### Distance to the site's neighbours and change in volume per atom of point defects in crystals that contain zirconium

The table below covers 9 point defects in crystals that contain zirconium. The distance to the site's neighbours and change in volume per atom in it were calculated with SevenNet-0+D3(BJ), using SevenNet.

<table>
<tr><th>crystal</th><th>crystal structure</th><th>defect</th><th>mean distance to neighbours (Å)</th><th>change in volume (%)</th></tr>
<tr><td>ZrHf3O8</td><td>Amm2</td><td>V-doped, cell of 24 atoms</td><td>1.90</td><td>-1.70</td></tr>
<tr><td>ZrO2</td><td>P4_2/mnm</td><td>12.5% F</td><td>2.31</td><td>1.75</td></tr>
<tr><td>Zr2HfTiO8</td><td>P-42m</td><td>Y-doped, cell of 24 atoms</td><td>2.34</td><td>2.91</td></tr>
<tr><td>ZrHfTi2O8</td><td>Cmm2</td><td>3.12% P</td><td>2.42</td><td>2.70</td></tr>
<tr><td>ZrSn3S8</td><td>R-3m</td><td>12.5% Sb</td><td>2.53</td><td>8.44</td></tr>
<tr><td>ZrSe2</td><td>CdI2 type</td><td>P-doped, +0.75% biaxial strain in the (0001) plane, cell of 27 atoms</td><td>2.58</td><td>-0.26</td></tr>
<tr><td>ZrSnSe4</td><td>P-3m1</td><td>Ga-doped, cell of 24 atoms</td><td>2.61</td><td>-0.81</td></tr>
<tr><td>ZrSnSe2S2</td><td>P3m1</td><td>12.5% As</td><td>2.64</td><td>1.64</td></tr>
<tr><td>ZrHf2Se4S2</td><td>Cm</td><td>As-doped, cell of 27 atoms</td><td>2.69</td><td>0.60</td></tr>
</table>

Knowing the change in volume per atom of a crystal in this table doesn't really tell you much about its distance to the site's neighbours. Among these crystals, ZrSn3S8 with 12.5% Sb has the largest change in volume per atom, 8.44 %, while V-doped ZrHf3O8 has the smallest, -1.70 %.